Computed data for crystals that contain selenium: density of states near the Fermi level, formation energy, density and mean nearest-neighbour distance

For 6 crystals that contain selenium, the table gives the density of states near the Fermi level, formation energy, density and mean nearest-neighbour distance as calculated with PBEsol in VASP.

| crystal | structure | DOS within 0.2 eV of the Fermi level (states/eV per atom) | formation energy (eV/atom) | density (g/cm³) | mean nearest-neighbour distance (Å) |
|---|---|---|---|---|---|
| Cd5Te2Se3 | R-3m | 0.269 | −0.3697 | 7.22 | 2.86 |
| KTiSe2 | R3m | 0.494 | −1.1971 | 4.40 | 2.75 |
| Ba2CeMoSe6 | P4/mmm | 0.524 | −1.1920 | 5.66 | 2.77 |
| Pt2TeSe | P4/mmm | 0.529 | −0.0778 | 12.77 | 2.67 |
| KMnSe2 | C2/c | 0.551 | −0.7323 | 3.95 | 2.59 |
| MnWSeS | P3m1 | 0.740 | −0.1255 | 9.68 | 2.45 |

- In the table, the highest density belongs to Pt2TeSe (12.77 g/cm³) and the lowest density to KMnSe2 (3.95 g/cm³).
- Crystals with a higher formation energy tend to have a higher density.
- One exception is KMnSe2, whose formation energy (−0.7323 eV/atom) is higher than that of KTiSe2 (−1.1971 eV/atom) while its density (3.95 g/cm³) is lower than that of KTiSe2 (4.40 g/cm³).